The ionisation energy, minimum direct gap and electron affinity of sheets that contain hafnium

The table below lists the ionisation energy, minimum direct gap and electron affinity of 9 sheets that contain hafnium, all calculated at the LDA level with Quantum ESPRESSO. All structures had been relaxed beforehand at the PBE+D3(BJ) level.

| crystal | form | ionisation energy (eV) | minimum direct gap (eV) | electron affinity (eV) |
|---|---|---|---|---|
| ZrHf2S6 | 2 layers | 6.516 | 1.09 | 5.553 |
| ZrHfS4 | 4 layers | 6.488 | 0.86 | 5.639 |
| HfS2 | 2 layers | 6.480 | 1.87 | 5.495 |
| HfPtS4 | single layer | 6.188 | 1.00 | 5.449 |
| ZrHf3Se4S4 | 2 layers | 5.956 | 0.54 | 5.513 |
| HfSeS | 3 layers | 5.873 | 1.48 | 5.351 |
| Zr3HfSe8 | 2 layers | 5.713 | 0.22 | 5.492 |
| HfSe2 | parallel, Se over Se | 5.680 | 1.38 | 5.339 |
| HfIN | 3 layers | 5.196 | 2.03 | 4.338 |

No crystal in the table exceeds ZrHfS4 in electron affinity (5.639 eV), and none falls below HfIN (4.338 eV). On the whole, crystals with a larger electron affinity also have a higher ionisation energy, though the tendency is not without exceptions. Compare ZrHfS4 with ZrHf2S6. With 5.639 eV against 5.553 eV, ZrHfS4 has a larger electron affinity, yet its ionisation energy of 6.488 eV is lower than the 6.516 eV of ZrHf2S6. Averaged over the 6 crystals that contain sulfur, the electron affinity is 5.500 eV, compared with 5.056 eV for the others.